### Computed distance to the site's neighbours and change in volume per atom for point defects in crystals that contain selenium

Runs in the unnamed code with rVV10 gave the distance to the site's neighbours and change in volume per atom of the 9 point defects in crystals that contain selenium listed in the table.

| crystal | crystal structure | defect | mean distance to neighbours (Å) | change in volume (%) |
|---|---|---|---|---|
| GeSb2Te3Se | R3m | As-doped, −1.5% biaxial strain in the (0001) plane, cell of 28 atoms | 2.8258 | -0.4 |
| GeSe | Pnma | Be-doped, cell of 32 atoms | 2.1724 | -0.3 |
| AlGa7Se5S3 | P3m1 | Ge-doped, cell of 48 atoms | 2.5342 | 0.5 |
| Sb2Te2Se | R-3m | Cl-doped, cell of 35 atoms | 3.0347 | -0.1 |
| NbSe2 | P6_3/mmc | P-doped, cell of 54 atoms | 2.4696 | 0.7 |
| Bi4Te3Se3 | Cm | Si-doped, cell of 30 atoms | 2.9858 | -1.6 |
| NbSn2Se3S3 | P3m1 | Te-doped, cell of 36 atoms | 2.8768 | 1.0 |
| InSe | P-6m2 | Be-doped, cell of 32 atoms | 2.5441 | -1.5 |
| PtSnSe4 | P-3m1 | Ga-doped, cell of 24 atoms | 2.6779 | -2.8 |

Comparing the change in volume per atom with the distance to the site's neighbours gave no clear pattern for this set. Of the crystals in the table, Cl-doped Sb2Te2Se had the largest distance to the site's neighbours (3.0347 Å) and Be-doped GeSe the smallest distance to the site's neighbours (2.1724 Å).